Below you find the maximum shift of a host atom and density of states near the Fermi level for 18 point defects in crystals that contain tin. The numbers are calculated values. We used LDA in CP2K.

```
crystal     crystal structure                                                defect  max. shift of a host atom (Å)  DOS within 0.4 eV of the Fermi level (states/eV per atom)
GeSn                     P3m1                     Cu interstitial, cell of 25 atoms                          0.030                                                       0.13
Sn2Te2SeS                P3m1            Te vacancy (site 2 of 2), cell of 23 atoms                          0.074                                                       0.35
Si2GeSnC2                  Cm                   Sn-on-Ge antisite, cell of 36 atoms                          0.127                                                       0.11
SnTeS                    P3m1      Te-on-S antisite (site 1 of 2), cell of 24 atoms                          0.137                                                       0.36
Ag4SnBi                 F-43m                          Ag vacancy, cell of 23 atoms                          0.152                                                       0.34
SnO                    P4/nmm                          Sn vacancy, cell of 31 atoms                          0.209                                                       0.11
Si5Ge2SnC4                 Cm     Sn-on-Si antisite (site 1 of 5), cell of 24 atoms                          0.240                                                       0.17
TiSnTe2S2                P3m1                          Ti vacancy, cell of 23 atoms                          0.295                                                       0.43
SnTe2                   Fd-3m                   Sn-on-Te antisite, cell of 24 atoms                          0.299                                                       0.49
Ge2Sn3C                  P3m1                    Ge-on-C antisite, cell of 24 atoms                          0.313                                                       0.11
Si4Ge5Sn                  R3m            Si vacancy (site 1 of 4), cell of 29 atoms                          0.402                                                       0.20
SnGeSiC                  P3m1                          Sn vacancy, cell of 35 atoms                          0.429                                                       0.20
Ge2Sn                   P-3m1                          Sn vacancy, cell of 23 atoms                          0.474                                                       0.27
Si3Sn                   P-6m2  Si vacancy (next to 1 Si and 3 Sn), cell of 31 atoms                          0.476                                                       0.19
Ge3Sn                   P-4m2  Ge vacancy (next to 2 Ge and 2 Sn), cell of 31 atoms                          0.517                                                       0.22
TiSnTe4                  P2/m                          Ti vacancy, cell of 23 atoms                          0.578                                                       0.63
SiGe5Sn2                  R3m            Ge vacancy (site 1 of 5), cell of 31 atoms                          1.980                                                       0.22
GeSn3                    P2/m                          Ge vacancy, cell of 31 atoms                          2.116                                                       0.21
```

The mean density of states near the Fermi level is 0.45 states/eV per atom for the 5 crystals that contain tellurium. It is 0.19 states/eV per atom for all the others. Knowing the density of states near the Fermi level of a crystal in this table does not tell you much about its maximum shift of a host atom.